Computed width of the top valence band, shortest interatomic distance and volume per atom for crystals that contain lead

What follows is a set of 12 crystals that contain lead, with the width of the top valence band, shortest interatomic distance and volume per atom of each worked out by calculation with r2SCAN in the unnamed plane-wave code.

| crystal | structure | top valence band width (eV) | shortest distance (Å) | volume per atom (Å³) |
|---|---|---|---|---|
| PbS | rock salt | 3.46 | 2.99 | 26.65 |
| PbSe | rock salt | 3.20 | 3.09 | 29.48 |
| PbTe | rock salt | 2.77 | 3.27 | 34.87 |
| CsPbCl3 | cubic perovskite | 2.46 | 2.84 | 36.52 |
| PbF2 | fluorite | 2.18 | 2.56 | 17.30 |
| PbS | P6_3/mmc | 2.02 | 2.89 | 32.40 |
| CsPbBr3 | cubic perovskite | 2.00 | 2.97 | 41.87 |
| PbTe | zinc blende | 1.96 | 3.15 | 48.32 |
| PbTiO3 | P4mm | 1.61 | 1.74 | 13.25 |
| CsPbI3 | cubic perovskite | 1.41 | 3.17 | 50.79 |
| PbTiO3 | cubic perovskite | 1.31 | 1.97 | 12.19 |
| PbZrO3 | Amm2 | 1.16 | 2.02 | 14.68 |

CsPbI3 has the largest volume per atom in the table, 50.79 Å³, and PbTiO3 (cubic perovskite) the smallest volume per atom, 12.19 Å³. A larger volume per atom tends to go with a larger shortest interatomic distance in this table. The trend is not without exceptions. The volume per atom of CsPbCl3 is larger than that of PbS (rock salt), 36.52 Å³ compared with 26.65 Å³, but the shortest interatomic distance of CsPbCl3 is smaller: 2.84 Å against 2.99 Å.